We ran r2SCAN calculations in VASP for 10 point defects in crystals that contain germanium. The table shows the resulting density of states near the Fermi level, change in volume per atom and distance to the site's neighbours.

```
crystal,crystal structure,defect,DOS within 0.4 eV of the Fermi level (states/eV per atom),change in volume (%),mean distance to neighbours (Å)
Si3GeSnC3,Pm,8.33% B,0.06,0.710,2.005
ZnGeH6,R-3,"Cu-doped, cell of 32 atoms",0.09,-7.076,1.649
Ge3Sn,P6_3mc,4.17% Ga,0.12,-0.240,2.521
Si2GeC,Cm,16.7% Ga,0.12,1.083,2.031
Ge3C,C2/m,16.7% Sb,0.14,8.407,2.231
W2Si3Ge,Cm,16.7% Ga,0.17,-0.007,2.658
Ni4Si3Ge,Pmm2,16.7% As,0.35,2.549,2.543
Ge,Pm-3m,"Bi-doped, cell of 32 atoms",0.45,2.471,2.860
Si7Ge,R-3m,"Al-doped, cell of 32 atoms",0.45,0.847,2.554
WGe,P2_13,25% P,0.54,-1.992,2.829
```

In most cases, the crystal with the higher density of states near the Fermi level also has the larger distance to the site's neighbours. Compare Cu-doped ZnGeH6 and Si3GeSnC3 with 8.33% B. Cu-doped ZnGeH6 has a higher density of states near the Fermi level (0.09 states/eV per atom, against 0.06 states/eV per atom for Si3GeSnC3 with 8.33% B), but a smaller distance to the site's neighbours (1.649 Å, against 2.005 Å). Of all crystals here, WGe with 25% P has the highest density of states near the Fermi level (0.54 states/eV per atom) and Si3GeSnC3 with 8.33% B the lowest density of states near the Fermi level (0.06 states/eV per atom).